This entry records density and volume per atom for 12 crystals that contain tantalum. None of the values are measured: each comes from an r2SCAN calculation in the unnamed plane-wave code.

```
crystal      structure  density (g/cm³)  volume per atom (Å³)
Hf5TaCN5          P3m1            13.82                11.573
Ta5B6             Cmmm            13.76                10.639
Ta5Nb3C8          R-3m            11.89                11.165
TiTaNbRu3         P4mm            11.27                15.353
Ta2Nb3N5          R-3m            11.03                10.697
Hf2TaNbC4         Pmmm            10.98                12.830
Ti2TaCo3            Cm             9.39                13.363
Ti3Ta3Al2C4      P-3m1             8.45                12.918
HfTi2TaSi4        Pmmm             7.60                15.506
TaMo2SiC4         P3m1             7.45                12.517
LiTaS2        P6_3/mmc             5.59                18.701
Na2LiTaSe3S         Cm             2.69                38.801
```

Where the volume per atom is larger, the density is mostly lower, though not in every case. Compare TiTaNbRu3 and TaMo2SiC4. Although TiTaNbRu3 has the larger volume per atom (15.353 Å³, with 12.517 Å³ for TaMo2SiC4), its density is higher, at 11.27 g/cm³ against 7.45 g/cm³.

Why is TiTaNbRu3 denser than TaMo2SiC4 when its atoms take up more room? Its mean atomic mass is 104.16 u, against 56.12 u, and that is enough to outweigh the extra volume. The density is highest for Hf5TaCN5 (13.82 g/cm³) and lowest for Na2LiTaSe3S (2.69 g/cm³).